**Minimum direct gaps in a set of crystals that contain selenium**

For this report, the minimum direct gaps of 12 crystals that contain selenium were calculated with RPBE using GPAW, and the results are collected in the following table. These calculations start from crystal structures which had been relaxed with PBE beforehand. The mean atomic mass is included for comparison, and it is obtained from the chemical formula rather than from the calculations.

| crystal | structure | minimum direct gap (eV) | mean atomic mass (u) |
|---|---|---|---|
| ZnHgSeS | R3m | 0.36 | 94 |
| Pb2SeS | Pmmm | 0.43 | 131 |
| Pb2SeS | R-3m | 0.50 | 131 |
| Sc2GeTe2Se2 | Imm2 | 0.59 | 82 |
| WSe3 | P4/ncc | 0.66 | 105 |
| TaNbSe5 | Pmn2_1 | 0.69 | 96 |
| PtSnSe | P2_13 | 0.70 | 131 |
| ZnCdSe2 | R3m | 0.77 | 84 |
| Mg4Te2SeS | P4/mmm | 1.19 | 58 |
| Zn2SeS | P3m1 | 1.56 | 60 |
| CsAlTeSe | Fmmm | 2.42 | 92 |
| Mg3Se2S | Imm2 | 2.89 | 44 |

The minimum direct gap ranges from 0.36 eV for ZnHgSeS, which has the smallest minimum direct gap, up to 2.89 eV for Mg3Se2S, which has the largest minimum direct gap. There is a tendency in the table for a larger minimum direct gap to go together with a lower mean atomic mass, even if not every crystal fits it. An example that breaks the trend is PtSnSe, whose minimum direct gap of 0.70 eV is larger than the 0.36 eV of ZnHgSeS, but whose mean atomic mass of 131 u is higher than the 94 u of ZnHgSeS. The crystals TaNbSe5 and PtSnSe show that a similar minimum direct gap does not mean a similar mean atomic mass, since their minimum direct gap values are 0.69 eV and 0.70 eV but their mean atomic mass values are 96 u and 131 u.